**Table of minimum direct gaps for crystals that contain potassium**

This entry covers 12 crystals that contain potassium. Their minimum direct gaps were calculated with MS2, using VASP. The crystal structures had been relaxed with PBEsol before these calculations. Unlike the other columns, the mean atomic mass follows directly from the formula.

```
crystal   structure  mean atomic mass (u)  minimum direct gap (eV)
K2Na3F5        R-3m                  24.2                    6.535
KLaHf2O6     P4/mmm                  63.1                    3.903
KYHf2O6      P4/mmm                  58.1                    3.679
KLiZnS2       I-4m2                  35.1                    3.115
KHf2BiO6     P4/mmm                  70.1                    3.032
K2HgO2       I4/mmm                  62.2                    2.618
KScHf2O6     P4/mmm                  53.7                    2.498
K2TaNbO6         Pm                  44.8                    2.378
K2TaNbO6     P4/mmm                  44.8                    2.147
K2TaNbO6      Fm-3m                  44.8                    1.986
K2YTe2F        Cmmm                  73.5                    1.723
KHf2AlO6     P4/mmm                  51.9                    0.700
```

The minimum direct gap and the mean atomic mass show no clear relation in this table. In the series KScHf2O6 2.498 eV, KYHf2O6 3.679 eV, KLaHf2O6 3.903 eV, one element moves down its group of the periodic table. The minimum direct gap rises at each step.